This table covers 9 crystals of 5 elements. Its columns hold the Young's modulus, longitudinal speed of sound and density, which we obtain from MACE-MPA-0+D3(BJ) calculations in MACE 0.3.16.

| crystal | structure | Young's modulus (GPa) | longitudinal speed of sound (km/s) | density (g/cm³) |
|---|---|---|---|---|
| MgZn5Hg2Te4S4 | P1 | 38.47 | 3.4 | 5.65 |
| Y2Bi3SbBr2O8 | I4mm | 103.29 | 4.3 | 7.45 |
| Hf4As2BrClO4 | P1 | 116.95 | 4.5 | 9.07 |
| Y4Cu4SeS3O4 | I4mm | 94.50 | 4.7 | 5.83 |
| BaNa2MgN2O8 | P-3 | 89.60 | 5.6 | 3.66 |
| MgZn2GaInO6 | Pm | 117.25 | 6.0 | 5.43 |
| Mg2Zn4Ga3InO12 | Pm | 110.88 | 6.1 | 5.29 |
| YScSiGeO7 | P1 | 140.43 | 7.1 | 4.09 |
| Sc3Al2Ga2InO12 | R3 | 227.08 | 7.6 | 5.07 |

Crystals with a higher Young's modulus mostly have a higher longitudinal speed of sound as well. Compare Y2Bi3SbBr2O8 and BaNa2MgN2O8. The Young's modulus of Y2Bi3SbBr2O8 is higher, 103.29 GPa against 89.60 GPa, but its longitudinal speed of sound is lower: 4.3 km/s against 5.6 km/s. We find the highest longitudinal speed of sound for Sc3Al2Ga2InO12, at 7.6 km/s, and the lowest longitudinal speed of sound for MgZn5Hg2Te4S4, at 3.4 km/s. The mean longitudinal speed of sound comes to 6.6 km/s for the 3 crystals that contain indium, against 4.9 km/s for the rest.